Mean nearest-neighbour distance and density of crystals that contain antimony

Calculations with revPBE, run in SIESTA, supply the mean nearest-neighbour distance and density of the 16 crystals that contain antimony in the table.

```
crystal            mean nearest-neighbour distance (Å)  density (g/cm³)
Li2NbSbO6 (R3)                                    2.00            4.820
Na2LiSbO4 (P-6m2)                                 2.12            3.475
Na2AgSbO4 (P-6m2)                                 2.15            4.312
GaBSb2 (P3m1)                                     2.44            5.428
Al2SbAs (P-4m2)                                   2.58            3.808
Al3Sb2As (Imm2)                                   2.58            3.890
Zn5Sb (R32)                                       2.67            6.170
GaInSbAs (R3m)                                    2.70            5.039
Al3GaSb4 (P-43m)                                  2.72            4.268
AlGa5Sb6 (Cm)                                     2.72            4.913
GaInSb2 (P3m1)                                    2.78            5.136
Zn2PbSb (Pm)                                      2.83            7.968
Zr10CrSb5 (I422)                                  2.88            7.329
SrCuSb (P6_3/mmc)                                 2.94            5.498
ScGeSbTe4 (I-4m2)                                 3.00            5.497
ScGeSbTe4 (Cmme)                                  3.02            5.511
```

As a rule, the crystals with the higher density also show the larger mean nearest-neighbour distance. One exception involves GaBSb2 and Al3GaSb4. Although GaBSb2 has the higher density, with 5.428 g/cm³ against 4.268 g/cm³, its mean nearest-neighbour distance of 2.44 Å is smaller than that of Al3GaSb4, 2.72 Å. The comparison of Li2NbSbO6 with Al2SbAs gives a further counterexample. Here Li2NbSbO6 has the higher density (4.820 g/cm³ against 3.808 g/cm³), and its mean nearest-neighbour distance nonetheless is smaller (2.00 Å against 2.58 Å). The density hardly separates GaBSb2 from ScGeSbTe4 (Cmme), at 5.428 g/cm³ and 5.511 g/cm³, while the mean nearest-neighbour distance does, at 2.44 Å and 3.02 Å. At the top of the range in density stands Zn2PbSb with 7.968 g/cm³. At the bottom stands Na2LiSbO4 with 3.475 g/cm³. A mean density of 4.220 g/cm³ characterizes the 4 crystals that contain aluminium, while the remaining crystals average 5.515 g/cm³. As a rule, revPBE overestimates volumes slightly and therefore underestimates densities slightly. These calculations leave open whether every crystal listed here can be made. Some exist only on paper.